## Calculated mean nearest-neighbour distance and surface energy of films that contain indium

Using PBEsol in VASP 6.6.1, we calculated the mean nearest-neighbour distance and surface energy of 9 films that contain indium, and the results are collected in the table below.

| crystal | crystal structure | film | mean nearest-neighbour distance (Å) | surface energy (J/m²) |
|---|---|---|---|---|
| InBr(010) | Cmcm | 18.1 Å | 2.981 | 0.122 |
| In3Ag2(0001) | P-3m1 | 17.5 Å | 2.836 | 0.490 |
| LuZnInNi(110) | F-43m | 6.9 Å | 2.664 | 1.212 |
| Li2InNi(110) | F-43m | 8.7 Å | 2.560 | 1.044 |
| GaIn4Sb2P3(11-20) | R3m | 4.3 Å | 2.501 | 0.384 |
| AlInSbP(11-20) | R3m | 8.4 Å | 2.501 | 0.388 |
| Al2InAsP2(010) | Imm2 | 12.0 Å | 2.402 | 0.978 |
| AlInSbN(11-20) | P3m1 | 7.8 Å | 2.106 | 0.221 |
| InAgO2(11-20) | R-3m | 9.9 Å | 2.067 | 0.936 |

Of all the crystals here, InBr(010) has the largest mean nearest-neighbour distance, at 2.981 Å, and InAgO2(11-20) the smallest mean nearest-neighbour distance, at 2.067 Å. Plotting the surface energy against the mean nearest-neighbour distance for these crystals would give a scatter with no clear trend.